**Calculated values: density and volume per atom of crystals of space group Cm**

Below are 14 crystals of space group Cm with their density and volume per atom. The values come from calculations with r2SCAN, run in VASP.

| crystal | density (g/cm³) | volume per atom (Å³) |
|---|---|---|
| Al2InAsP2 | 3.70 | 22.8 |
| Mg3ZnSe4 | 3.72 | 25.3 |
| Si7Ge3Sn2 | 3.96 | 22.8 |
| ScAl2GaN4 | 4.00 | 11.7 |
| InB5N6 | 4.45 | 7.9 |
| Si3Ge7C2 | 4.72 | 18.1 |
| Ge11C | 5.39 | 20.8 |
| GaIn5As6 | 5.50 | 27.5 |
| Cd6Te4SeS | 5.54 | 32.4 |
| Ge2BiSb3Te8 | 6.63 | 31.2 |
| Hf2WMoO10 | 6.98 | 13.5 |
| Nb3AsP2 | 6.98 | 16.5 |
| Zr7HfC5N3 | 7.55 | 12.6 |
| Hg4TeSe2S | 7.72 | 30.1 |

The density ranges from 3.70 g/cm³ for Al2InAsP2 to 7.72 g/cm³ for Hg4TeSe2S. No clear link between volume per atom and density appears in these data. Mean atomic mass over volume per atom gives the density. The mass is in u and the volume in Å³. Multiplying by 1.6605 gives g/cm³.

These calculations do not tell whether each crystal can be made. Some of them exist only on paper.